**Computed lattice parameter a and lattice parameter b of crystals of space group Cmmm that contain oxygen**

We calculated the lattice parameter a and lattice parameter b of 6 crystals of space group Cmmm that contain oxygen. The method was AM05, and the program was VASP. The results fill the table below. The mean atomic mass is not a calculated result. It follows directly from each formula.

| crystal | a (Å) | mean atomic mass (u) | b (Å) |
|---|---|---|---|
| ScNbO4 | 6.68 | 33.6 | 6.8862 |
| ZrSiGe2O8 | 6.25 | 32.7 | 6.4435 |
| HfTiSi2O8 | 6.28 | 34.2 | 6.4154 |
| HfSiGe2O8 | 6.25 | 40.0 | 6.4148 |
| TiSiO4 | 6.24 | 23.3 | 6.3022 |
| TiSiGe2O8 | 6.23 | 29.1 | 6.2793 |

ScNbO4 has the largest lattice parameter b in the table, at 6.8862 Å. TiSiGe2O8 has the smallest, at 6.2793 Å. As a rule, the lattice parameter b goes up with the lattice parameter a. It is a tendency, not a law.

Not every crystal fits. HfTiSi2O8 has a larger lattice parameter a than ZrSiGe2O8, 6.28 Å against 6.25 Å. Yet its lattice parameter b is smaller, 6.4154 Å against 6.4435 Å. Going down a group gives no clear trend in the lattice parameter b here: TiSiGe2O8 6.2793 Å, ZrSiGe2O8 6.4435 Å, HfSiGe2O8 6.4148 Å.